Comparing volume per atom and band gap across crystals that contain gallium

We calculated the volume per atom and band gap of 8 crystals that contain gallium with r2SCAN. The calculations were run in the unnamed code. The results are in the table. The mean atomic mass is not a calculated result. It follows from the formula.

| crystal | mean atomic mass (u) | volume per atom (Å³) | band gap (eV) |
|---|---|---|---|
| Sc3GaCu2O8 (R-3m) | 32.83 | 11.5 | 0.0 |
| ScAl2GaP4 (P4/mmm) | 36.57 | 17.0 | 0.0 |
| Al2Ga3SbN6 (P3m1) | 39.08 | 11.9 | 0.0 |
| AlGaSiO5 (Pc) | 25.60 | 11.2 | 4.7 |
| AlGa3Bi3As (Pmm2) | 117.25 | 29.5 | 0.0 |
| ScGa2InSe6 (Imm2) | 77.30 | 25.2 | 0.0 |
| LuGa3O6 (R3) | 48.01 | 10.5 | 3.6 |
| Ga3BP3N (Cm) | 40.86 | 15.8 | 0.0 |

In most cases, a larger volume per atom goes with a smaller band gap. There may be exceptions. Compare AlGaSiO5 with LuGa3O6. The volume per atom is larger for AlGaSiO5 (11.2 Å³) than for LuGa3O6 (10.5 Å³). But the band gap of AlGaSiO5 (4.7 eV) is larger than that of LuGa3O6 (3.6 eV). The largest volume per atom belongs to AlGa3Bi3As, with 29.5 Å³. The smallest volume per atom belongs to LuGa3O6, with 10.5 Å³. The 3 crystals that contain oxygen have a mean volume per atom of 11.1 Å³. For the rest, the mean is 19.9 Å³. Some of these crystals exist only on paper. The calculations do not show whether all of them can be made.